The band gaps listed here for 7 crystals that contain hafnium are calculated values (PBEsol, FLEUR). Geometries come from an earlier relaxation with LDA. The mean atomic mass is given by the formula rather than calculated.

```
crystal	structure	band gap (eV)	mean atomic mass (u)
ZrHfO4	Cmmm	3.698	55.62
HfSiO4	Cmmm	1.857	45.10
HfGe5N8	R-3m	1.085	46.69
HfTiC2	P6_3mc	0.492	62.59
Hf2NiPtSi4	Pm	0.000	90.39
HfTa3Si4	Pmma	0.000	104.21
Zr3HfSi4	Pmma	0.000	70.56
```

On the whole, the mean atomic mass is lower for crystals whose band gap is larger. Not every pair fits. Although the band gap of ZrHfO4 is larger than that of HfSiO4 (3.698 eV, 1.857 eV), its mean atomic mass, 55.62 u, is higher than the 45.10 u of HfSiO4. Crystals that contain silicon (4 in the table) average 0.464 eV in band gap, while the others average 1.758 eV. Band gaps calculated with PBEsol are usually smaller than measured ones.